## Crystals that contain copper: Fermi velocities

Here are 8 crystals that contain copper. We calculated their Fermi velocities with RPBE, using Elk 10.4.9. The structures weren't relaxed with the same method. That was done beforehand with PBEsol. One column doesn't come from the calculations: the mean atomic mass. You get that from the formula.

| crystal | mean Fermi velocity (×10⁵ m/s) | mean atomic mass (u) |
|---|---|---|
| CuAuSn2 (P-3m1) | 11.367 | 124.48 |
| In2CuAu (P-3m1) | 9.978 | 122.54 |
| CuAuGe2 (P-3m1) | 10.204 | 101.44 |
| Cu2PdSn (F-43m) | 10.642 | 88.06 |
| NiCu2Sn (F-43m) | 8.732 | 76.12 |
| NiCu (WC type) | 3.443 | 61.12 |
| NiCu (CsCl type) | 2.174 | 61.12 |
| AlNiCu2 (Heusler) | 7.935 | 53.19 |

- Which crystal has the highest Fermi velocity? That's CuAuSn2, at 11.367 ×10⁵ m/s. The lowest belongs to NiCu (CsCl type), at 2.174 ×10⁵ m/s.
- Now compare the mean atomic mass with the Fermi velocity. A higher mean atomic mass mostly comes with a higher Fermi velocity.
- Here's an exception. The mean atomic mass of In2CuAu, 122.54 u, is higher than the 88.06 u of Cu2PdSn. Even so, the Fermi velocity of In2CuAu is lower: 9.978 ×10⁵ m/s, where Cu2PdSn has 10.642 ×10⁵ m/s.
- Now group them. Crystals that contain nickel: 4 of them, mean Fermi velocity 5.571 ×10⁵ m/s. All the others: mean Fermi velocity 10.548 ×10⁵ m/s.